Listed here are 9 point defects in crystals that contain antimony with their outward shift of the neighbours and maximum shift of a host atom. I obtained every value from PET-OMat-S+D3(BJ) calculations run in UPET.

| crystal | crystal structure | defect | mean outward shift of neighbours (Å) | max. shift of a host atom (Å) |
|---|---|---|---|---|
| Bi5SbTe6 | P3m1 | Te vacancy (site 2 of 6), cell of 35 atoms | -0.2 | 0.215 |
| GaInSb2 | P-4m2 | Ga vacancy (site 1 of 2), cell of 23 atoms | -0.4 | 0.499 |
| Sb2S3 | R-3m | Sb vacancy, +1.5% biaxial strain in the (0001) plane, cell of 34 atoms | 0.1 | 0.154 |
| Al3GaSb2As2 | Pm | As-on-Sb antisite (site 2 of 2), cell of 32 atoms | -0.1 | 0.158 |
| SbSBr | Pnma | S-on-Br antisite, cell of 24 atoms | -0.3 | 0.255 |
| Al3In2SbAs4 | R3m | Al vacancy (site 1 of 3), cell of 29 atoms | -0.3 | 0.869 |
| BiSbTe3 | R3m | Sb-on-Bi antisite, cell of 35 atoms | -0.1 | 0.085 |
| BiSbN2F2 | C2/c | Bi-on-Sb antisite, cell of 24 atoms | 0.1 | 0.200 |
| AlIn3Sb2P2 | R3m | In vacancy (next to 1 P and 3 Sb), cell of 31 atoms | -0.5 | 0.585 |

Where the maximum shift of a host atom is larger, the outward shift of the neighbours tends to be smaller. The Bi-on-Sb antisite in BiSbN2F2 goes against this. Its maximum shift of a host atom is larger than that of the Sb-on-Bi antisite in BiSbTe3 (0.200 Å against 0.085 Å), yet its outward shift of the neighbours is larger (0.1 Å against -0.1 Å). I find a mean outward shift of the neighbours of -0.4 Å for the 3 crystals that contain indium and of -0.1 Å for the remainder.